Point defects in crystals that contain carbon: outward shift of the neighbours and maximum shift of a host atom

Take 17 point defects in crystals that contain carbon. Their outward shift of the neighbours and maximum shift of a host atom, as listed below, were obtained from PET-OMat-S calculations in UPET 0.3.1.

\begin{tabular}{lrrrr}
\hline
crystal & crystal structure & defect & mean outward shift of neighbours (Å) & max. shift of a host atom (Å) \\
\hline
W2Mo3C5 & P-6m2 & C vacancy (site 1 of 3), cell of 39 atoms & 0.015 & 0.0 \\
SnC & P6\_3mc & C vacancy (site 2 of 2), cell of 31 atoms & -0.024 & 0.0 \\
HfTaNbC3 & I4mm & Hf-on-Nb antisite, cell of 30 atoms & 0.011 & 0.0 \\
TaNbCN & Pmm2 & C vacancy, cell of 31 atoms & 0.019 & 0.0 \\
HfWC & P3m1 & W vacancy, cell of 26 atoms & 0.081 & 0.1 \\
ZrHfCN & R3m & N-on-C antisite, cell of 28 atoms & 0.013 & 0.0 \\
Si7C & P-43m & Si-on-C antisite, cell of 32 atoms & 0.362 & 0.4 \\
HfTi2CN2 & I4/mmm & Ti-on-Hf antisite, cell of 30 atoms & -0.039 & 0.1 \\
SnGeSiC & R3m & Sn vacancy, cell of 27 atoms & 0.365 & 0.4 \\
Ge5C3 & P-43m & C vacancy, cell of 31 atoms & 0.027 & 0.4 \\
Si2GeC & P6\_3mc & Si-on-C antisite, cell of 32 atoms & 0.253 & 0.4 \\
Zr3Ta2C5 & R-3m & Zr vacancy (site 2 of 2), cell of 29 atoms & 0.061 & 0.1 \\
Hf2CN & R-3m & C-on-N antisite, cell of 28 atoms & -0.013 & 0.0 \\
Ti2CN & R-3m & N-on-C antisite, cell of 28 atoms & 0.009 & 0.0 \\
Hf4CN3 & Pm-3m & Hf vacancy (next to 6 N), cell of 31 atoms & 0.081 & 0.1 \\
Al4C3 & R-3m & Al vacancy (site 2 of 2), cell of 27 atoms & 0.157 & 0.3 \\
ZrWBC & R3m & W-on-Zr antisite, cell of 28 atoms & -0.060 & 0.1 \\
\hline
\end{tabular}

Put the maximum shift of a host atom next to the outward shift of the neighbours. Where the maximum shift of a host atom is larger, the outward shift of the neighbours is mostly larger as well. Not every pair follows this. For the Ti-on-Hf antisite in HfTi2CN2, the maximum shift of a host atom is 0.1 Å, above the 0.0 Å of the C vacancy in W2Mo3C5. But the outward shift of the neighbours of the Ti-on-Hf antisite in HfTi2CN2 is -0.039 Å, which is smaller than the 0.015 Å of the C vacancy in W2Mo3C5.

The same thing happens with the W-on-Zr antisite in ZrWBC and the C vacancy in TaNbCN. The W-on-Zr antisite in ZrWBC has a maximum shift of a host atom of 0.1 Å, and the C vacancy in TaNbCN has 0.0 Å. That gives the W-on-Zr antisite in ZrWBC the larger maximum shift of a host atom. But in outward shift of the neighbours it is -0.060 Å against 0.019 Å, so the W-on-Zr antisite in ZrWBC's outward shift of the neighbours is smaller. The Sn vacancy in SnGeSiC has the largest outward shift of the neighbours here, 0.365 Å. The W-on-Zr antisite in ZrWBC has the smallest, -0.060 Å.